**Calculated electron affinity, band gap and ionisation energy for films with (11-20) faces**

Below are the electron affinity, band gap and ionisation energy of 12 films with (11-20) faces. None of these values is measured: each was calculated with LDA, using CP2K. The geometries come from an earlier relaxation with PBEsol.

```
crystal             crystal structure             film  electron affinity (eV)  band gap (eV)  ionisation energy (eV)
MgTe(11-20)                  wurtzite           11.4 Å                    3.64            2.5                   6.156
MgO(11-20)                   wurtzite            5.0 Å                    2.99            2.5                   5.500
SiGe(11-20)                      R-3m  3.9 Å, H-capped                    2.71            2.1                   4.860
GaInSbAs(11-20)                  P3m1            4.3 Å                    3.94            1.4                   5.325
In5SbAs4(11-20)                   R3m            4.4 Å                    3.78            1.4                   5.140
Pb5TeSe4(11-20)                  R-3m            4.4 Å                    3.71            1.3                   5.060
ScAlIn2As4(11-20)                P3m1           10.6 Å                    3.98            1.1                   5.097
AlInAsP(11-20)                    R3m           10.2 Å                    4.48            0.9                   5.356
PbS(11-20)                  NiAs type            8.1 Å                    3.90            0.8                   4.679
GaInN2(11-20)                    P3m1            8.4 Å                    5.03            0.7                   5.758
SiGe2C(11-20)                    P3m1            3.5 Å                    4.44            0.4                   4.840
AlGa2In2As5(11-20)                R3m            6.2 Å                    4.83            0.3                   5.122
```

As the band gap becomes larger, the electron affinity mostly becomes smaller, with some exceptions. The trend does not hold everywhere. Compare ScAlIn2As4(11-20) and PbS(11-20), with a band gap of 1.1 eV and 0.8 eV respectively. Although ScAlIn2As4(11-20) has the larger band gap, its electron affinity of 3.98 eV is larger than the 3.90 eV found for PbS(11-20).